Formation energy, density and volume per atom computed for a set of crystals that contain gold

Computed values of the formation energy, density and volume per atom are given for 18 crystals that contain gold. We used PET-OMat-S within UPET 0.3.1. The calculations do not produce the mean atomic mass. We obtain it from the formula of each crystal.

```
crystal             formation energy (eV/atom)  density (g/cm³)  volume per atom (Å³)  mean atomic mass (u)
Au7W (Fm-3m)                            0.3329           18.291                 17.73                195.33
VAu7 (Fm-3m)                            0.0559           16.729                 17.74                178.72
InAu4Sb (R3)                           −0.0511           13.627                 20.81                170.74
InAu3Pd (P3m1)                         −0.1163           13.268                 20.33                162.43
AgAu3Pd (P3m1)                          0.0896           13.567                 19.71                161.04
InAu (P4/mmm)                          −0.1322           12.095                 21.40                155.89
BaAu2Sn2 (P4/nmm)                      −0.6235            9.370                 27.24                153.74
CuAu2 (P-3m1)                          −0.0142           15.690                 16.14                152.50
In4Au3Sn (P4mm)                        −0.0958           10.358                 23.42                146.11
In2Au2PdSb (R3m)                       −0.1635            9.999                 23.58                141.96
In3Au2Pd (R3m)                         −0.2234           10.092                 23.17                140.80
Ce4Cu2AuPd (Pmmm)                      −0.3032            9.603                 21.42                123.87
ZrInNiAu (P4mm)                        −0.3481           10.241                 18.72                115.43
AuPtGe5Sn3 (P1)                        −0.0616            8.596                 21.47                111.13
Mn2In8CuAu (P422)                      −0.0008            8.594                 20.75                107.41
CuAu3Pd2Si3Sb (Pm)                     −0.0761           10.225                 17.43                107.33
Cu5AuSn2 (Amm2)                        −0.0093           10.082                 15.48                 94.02
NiAuSi2 (Pmn2_1)                       −0.0900            8.584                 15.08                 77.96
```

In most cases, the crystals with a higher mean atomic mass also have a higher density. BaAu2Sn2 and ZrInNiAu form an exception. BaAu2Sn2 leads in mean atomic mass, with 153.74 u against 115.43 u. Its density is lower nonetheless, with 9.370 g/cm³ against 10.241 g/cm³. Density is mean atomic mass over volume per atom. For BaAu2Sn2, the mean atomic mass is larger than for ZrInNiAu, but the volume per atom is also larger, 27.24 Å³ against 18.72 Å³. The volume difference dominates. Hence BaAu2Sn2 is the less dense crystal.